### Table of maximum atomic spin moment and gap between filled and empty levels for point defects in crystals that contain germanium

For 13 point defects in crystals that contain germanium we calculated the maximum atomic spin moment and gap between filled and empty levels with SCAN in VASP, and the results are gathered in the table below. Structure relaxation was done separately with r2SCAN before the calculations shown here.

| crystal | crystal structure | defect | max. spin moment of an atom (μB) | gap between filled and empty levels (eV) |
|---|---|---|---|---|
| Si6GeC5 | P31m | 5.56% Bi | 0.153 | 0.000 |
| ZnGeO3 | R-3 | Au-doped, cell of 40 atoms | 0.553 | 0.000 |
| GeSnO4 | Cmmm | Ge vacancy, cell of 23 atoms | 0.518 | 0.000 |
| GeSn3O8 | Pmmm | Sn vacancy (site 1 of 3), cell of 23 atoms | 0.579 | 0.000 |
| CdGeO3 | R-3 | 25% Sb | 0.162 | 0.000 |
| SiGeN2O | Cc | 25% Ga | 0.287 | 0.000 |
| Si2GeO6 | C2 | 25% Ga | 0.222 | 0.092 |
| SiGe5N8 | Pm | 10% In | 0.438 | 0.100 |
| Si5GeN8 | Cc | Si vacancy (site 4 of 5), cell of 27 atoms | 0.678 | 0.501 |
| SiGe3O8 | C2 | 16.7% Bi | 0.288 | 0.794 |
| LaYGeO5 | Pc | H interstitial, cell of 33 atoms | 0.202 | 1.004 |
| YTaGe2O8 | I-4m2 | Ge vacancy (site 2 of 2), cell of 35 atoms | 0.695 | 1.169 |
| LiGe2N3 | Cmc2_1 | C-doped, cell of 36 atoms | 0.393 | 1.308 |

No clear trend links the maximum atomic spin moment to the gap between filled and empty levels in the data shown here. Although the maximum atomic spin moment of SiGeN2O with 25% Ga (0.287 μB) is almost equal to that of SiGe3O8 with 16.7% Bi (0.288 μB), the two crystals differ markedly in gap between filled and empty levels: 0.000 eV against 0.794 eV.